**Table of effective hole mass, band gap, density and mean nearest-neighbour distance for crystals of space group I4/mmm**

The table lists the effective hole mass, band gap, density and mean nearest-neighbour distance of 7 crystals of space group I4/mmm, as calculated with HSE06 in VASP.

```
crystal,hole mass (mₑ),band gap (eV),density (g/cm³),mean nearest-neighbour distance (Å)
Ca2SiO4,1.08,6.146,3.854,1.94
Ca2ZrO4,1.33,4.660,3.886,2.09
Ca2GeO4,1.24,5.104,4.406,1.99
Ca2SnO4,1.26,4.603,4.543,2.06
Sr2TiO4,1.45,3.543,5.026,2.11
Ca2HfO4,1.33,5.113,5.442,2.08
Ca2PbO4,0.60,2.840,5.542,2.11
```

When the crystals are compared by mean nearest-neighbour distance, those with the larger values are mostly found to have a higher density too. An exception is found for Ca2ZrO4 and Ca2SnO4: the mean nearest-neighbour distance of Ca2ZrO4 is larger (2.09 Å against 2.06 Å), yet its density is lower (3.886 g/cm³ against 4.543 g/cm³). Among the listed crystals, the density is highest for Ca2PbO4, at 5.542 g/cm³, and lowest for Ca2SiO4, at 3.854 g/cm³. The density increases at every step down the group in the series Ca2SiO4 3.854 g/cm³, Ca2GeO4 4.406 g/cm³, Ca2SnO4 4.543 g/cm³, Ca2PbO4 5.542 g/cm³.